# Calculated band gaps of crystals of space group P3m1

Using HSE06 as implemented in VASP, the band gaps were calculated for 16 crystals of space group P3m1. The results are shown below. The crystal structures used here had been relaxed beforehand with PBEsol. Unlike the other columns, the mean atomic mass comes straight from the formula and not from the calculations.

| crystal | mean atomic mass (u) | band gap (eV) |
|---|---|---|
| MnPb2TeSe2 | 125.8 | 0.46 |
| MgCdTe2 | 98.0 | 2.20 |
| Cd3PbSeS3 | 89.9 | 2.01 |
| SnPbC2 | 87.5 | 0.46 |
| Cd2AsCl | 83.8 | 0.00 |
| Al2GaSb2As | 73.7 | 0.35 |
| SiGeSn | 73.1 | 0.00 |
| Ga6As5P | 68.7 | 1.58 |
| ZnCd5S6 | 68.3 | 2.35 |
| Al3Ga3SbAs5 | 65.5 | 0.68 |
| Al4Ga2As5P | 54.4 | 1.91 |
| Y3Sc2GaN6 | 42.5 | 1.23 |
| ZrHfSi4N6 | 38.8 | 0.00 |
| Al2BAsP2 | 33.6 | 1.69 |
| Sc2CS | 33.5 | 2.08 |
| B3AsPN | 25.4 | 0.75 |

A mean band gap of 2.15 eV is found for the 3 crystals that contain sulfur, and one of 0.87 eV for the rest. If we sort the crystals by mean atomic mass, the band gap goes up and down without a clear pattern.